Shear modulus and lattice parameter a for crystals of the Cu3Au type

Below are 11 crystals of the Cu3Au type with their shear modulus and lattice parameter a. All values come from PW91 calculations run in SIESTA 5.4.2.

| crystal | shear modulus (GPa) | a (Å) |
|---|---|---|
| TaIr3 | 199.95 | 3.92 |
| TaCo3 | 134.59 | 3.63 |
| TaRu3 | 130.10 | 3.91 |
| Mn3Si | 52.58 | 3.60 |
| NiCu3 | 51.48 | 3.58 |
| Cu3Pd | 49.38 | 3.71 |
| Pt3Pb | 44.75 | 4.15 |
| Ag3Au | 27.55 | 4.17 |
| YIn3 | 23.71 | 4.65 |
| AgAu3 | 23.05 | 4.18 |
| LuIn3 | 21.80 | 4.61 |

The lattice parameter a and the shear modulus tend to move in opposite directions: where the lattice parameter a is larger, the shear modulus is usually lower. An exception appears with TaIr3, whose lattice parameter a of 3.92 Å exceeds that of NiCu3 (3.58 Å). Its shear modulus, 199.95 GPa, is nevertheless higher than that of NiCu3, 51.48 GPa. The 3 crystals that contain tantalum have a mean shear modulus of 154.88 GPa, the others one of 36.79 GPa.